Calculated distance to the site's neighbours, change in volume per atom and gap between filled and empty levels of point defects in crystals that contain chlorine

The table lists the distance to the site's neighbours, change in volume per atom and gap between filled and empty levels of 9 point defects in crystals that contain chlorine, calculated with r2SCAN in VASP.

| crystal | crystal structure | defect | mean distance to neighbours (Å) | change in volume (%) | gap between filled and empty levels (eV) |
|---|---|---|---|---|---|
| SrCl2 | fluorite | Ca-doped, cell of 48 atoms | 2.9499 | -0.75 | 5.866 |
| Cs2LiYCl6 | Fm-3m | Tl-doped, cell of 40 atoms | 3.6527 | -0.77 | 5.471 |
| Rb2ZnNiCl6 | P-3m1 | K-doped, cell of 30 atoms | 3.5580 | -0.71 | 2.454 |
| Rb2PbCl6 | Fm-3m | Zr-doped, cell of 36 atoms | 2.4720 | -0.70 | 1.808 |
| Cs2AgAuCl6 | I4/mmm | Br-doped, cell of 30 atoms | 2.4709 | 1.00 | 0.640 |
| NaAgCl2 | P3m1 | 11.1% Cd | 2.9384 | 1.35 | 0.112 |
| KCl | rock salt | 25% O | 3.0752 | -6.53 | 0.000 |
| CoH4Cl2O2 | C2/m | 25% Te | 2.3014 | 9.18 | 0.000 |
| AcCl3 | P6_3/m | 16.7% Sr | 3.0600 | -0.16 | 0.000 |

Of the crystals in the table, CoH4Cl2O2 with 25% Te had the largest change in volume per atom (9.18 %) and KCl with 25% O the smallest change in volume per atom (-6.53 %). On the whole, the distance to the site's neighbours and the change in volume per atom moved in opposite directions: crystals whose distance to the site's neighbours was larger mostly had a smaller change in volume per atom.

Compared with KCl with 25% O, Tl-doped Cs2LiYCl6 had a larger distance to the site's neighbours (3.6527 Å against 3.0752 Å) but a larger change in volume per atom (-0.77 % against -6.53 %), contrary to the trend. Although the distance to the site's neighbours of KCl with 25% O (3.0752 Å) was close to that of AcCl3 with 16.7% Sr (3.0600 Å), the change in volume per atom differed markedly, at -6.53 % against -0.16 %.